### Calculated formation energy and volume per atom of crystals that contain holmium

With PBE in VASP 6.6.1, the formation energy and volume per atom were calculated for 13 crystals that contain holmium. The table collects the results. Of the listed quantities, only the mean atomic mass is not a calculated result, since the formula fixes it.

| crystal | structure | formation energy (eV/atom) | volume per atom (Å³) | mean atomic mass (u) |
|---|---|---|---|---|
| HoCr4Al8 | I4/mmm | −0.21 | 15.45 | 45.3 |
| HoFe4Si6 | I-42m | −0.49 | 13.88 | 50.6 |
| HoFe11Re | Imm2 | −0.03 | 12.83 | 74.3 |
| Ho5Cr2B6 | R-3m | −0.41 | 15.19 | 76.4 |
| Ho3Co4P4 | Immm | −1.01 | 14.69 | 77.7 |
| Ho3Ni6Si2 | Im-3m | −0.67 | 15.14 | 82.1 |
| HoMn2Cd6Fe4 | Immm | 0.17 | 17.69 | 90.2 |
| Ho3TmMn8 | Cm | 0.04 | 16.63 | 91.9 |
| Ho2FeSe4 | spinel | −1.56 | 26.81 | 100.2 |
| Ho3In5Co6 | Immm | −0.18 | 18.51 | 101.6 |
| Ho2Ni2Sn | P4/mbm | −0.61 | 19.54 | 113.2 |
| Ho8Ga3Co | P6_3mc | −0.41 | 24.71 | 132.3 |
| Ho5Ni2Bi | I4/mcm | −0.47 | 24.63 | 143.9 |

On the whole, mean atomic mass follows volume per atom: where the volume per atom is larger, the mean atomic mass tends to be higher. For HoCr4Al8 and Ho3Co4P4 the tendency is reversed: volume per atom 15.45 Å³ against 14.69 Å³, mean atomic mass 45.3 u against 77.7 u, so HoCr4Al8 has the larger volume per atom but the lower mean atomic mass. At the top end of the volume per atom range stands Ho2FeSe4 with 26.81 Å³. The bottom end is HoFe11Re with 12.83 Å³.